For 12 crystals of space group F-43m that contain oxygen we calculated the density and volume per atom with PET-OMat-S, running UPET, and the results are summarised below. The mean atomic mass follows from the formula alone and needs no calculation.

| crystal | density (g/cm³) | mean atomic mass (u) | volume per atom (Å³) |
|---|---|---|---|
| LaNbAlPbO6 | 7.5 | 56.20 | 12.44 |
| SrNbCrPbO6 | 6.9 | 53.57 | 12.94 |
| KEuHfNbO6 | 6.7 | 55.84 | 13.74 |
| BaSrZrHfO6 | 6.7 | 59.07 | 14.69 |
| BaSrMgTeO6 | 5.8 | 47.28 | 13.45 |
| BaSrZrVO6 | 5.7 | 46.31 | 13.56 |
| MgZnGa4O8 | 5.4 | 35.47 | 10.82 |
| SrCaZrFeO6 | 4.8 | 37.08 | 12.86 |
| SrCaZrVO6 | 4.7 | 36.59 | 12.94 |
| Mg4SiGeO8 | 3.9 | 23.28 | 10.04 |
| KClO4 | 2.1 | 23.09 | 18.61 |
| Li5PO | 1.3 | 11.67 | 14.73 |

The density and the volume per atom do not appear to be related here in any clear way. The relation used is simple: mean atomic mass over volume per atom gives the density, and with u and Å³ a factor of 1.6605 converts it to g/cm³.

The 3 crystals that contain magnesium have a mean volume per atom of 11.44 Å³, against 14.06 Å³ for the rest. The volume per atom ranges from 10.04 Å³ for Mg4SiGeO8 to 18.61 Å³ for KClO4.